# Band gaps for crystals that contain nitrogen

We calculated the band gaps of 11 crystals that contain nitrogen. The method was PBE+D3, and the program was ABINIT 10.8.3. The results are in the table. A prior relaxation with PBE supplied the crystal structures. Unlike the other columns, the mean atomic mass was not computed. It was derived from the formula.

```
crystal	mean atomic mass (u)	band gap (eV)
AlGaIn2N4 (Pm)	48	0.8
Ga3InN4 (P3m1)	48	0.6
MgSnN2 (P3m1)	43	0.0
CdSiN2 (P3m1)	42	0.0
SiGe3N4O2 (P1)	33	3.1
ZnSiN2 (P3m1)	30	0.6
Al2GaN3 (P3m1)	28	2.8
BaNa2MgPNO8 (P3)	27	4.4
BaNa2MgN2O8 (P-3)	26	4.4
AlN (wurtzite)	20	4.1
MgSiN2 (P3m1)	20	1.5
```

Band gap and mean atomic mass tended to move in opposite directions. A larger band gap usually came with a lower mean atomic mass. AlGaIn2N4 went against this. Its band gap was larger than that of CdSiN2 (0.8 eV against 0.0 eV). Yet its mean atomic mass was higher: 48 u against 42 u.

Likewise, BaNa2MgPNO8 did not follow the pattern when set against MgSiN2. Its band gap was larger: 4.4 eV compared with 1.5 eV. Its mean atomic mass was nevertheless higher: 27 u compared with 20 u. Among the crystals that contain oxygen, 3 in all, the band gap averaged 4.0 eV. The remaining crystals averaged 1.3 eV.